Data for point defects in crystals that contain aluminium: change in volume per atom and distance to the site's neighbours

Below are 12 point defects in crystals that contain aluminium with their change in volume per atom and distance to the site's neighbours. All values are calculated, with r2SCAN in VASP 6.6.1.

```
crystal      crystal structure                      defect  change in volume (%)  mean distance to neighbours (Å)
AlGaIn4Sb6                  Pm  Cd-doped, cell of 24 atoms                -0.428                            2.795
Ti4AlGeC2                P-6m2  As-doped, cell of 32 atoms                -0.064                            2.900
Al5Mo                   P6_322  Ga-doped, cell of 36 atoms                 0.077                            2.783
Al5InSb6                    Pm                    16.7% Sn                 0.247                            2.713
Al2B3N5                     Cm                     6.67% C                 0.684                            1.548
AlN                  rock salt  Fe-doped, cell of 32 atoms                 1.239                            2.077
Al3InSbP3                 Pmm2  Pb-doped, cell of 32 atoms                 1.312                            2.704
AlGa4In3N8                  Pm                     12.5% C                 1.431                            2.084
Ti3Nb3Al2C4               P3m1                      25% Hg                 1.676                            3.092
AlGa2As2P                 Imm2  Sb-doped, cell of 30 atoms                 1.678                            2.594
YAl3                Cu3Au type  Pb-doped, cell of 32 atoms                 1.929                            3.115
GaAl3N4                     Pm  Cd-doped, cell of 32 atoms                 3.011                            2.190
```

There is no clear tendency linking the change in volume per atom with the distance to the site's neighbours among these crystals. The change in volume per atom of Cd-doped GaAl3N4, 3.011 %, is the largest in the table, and that of Cd-doped AlGaIn4Sb6, -0.428 %, is the smallest.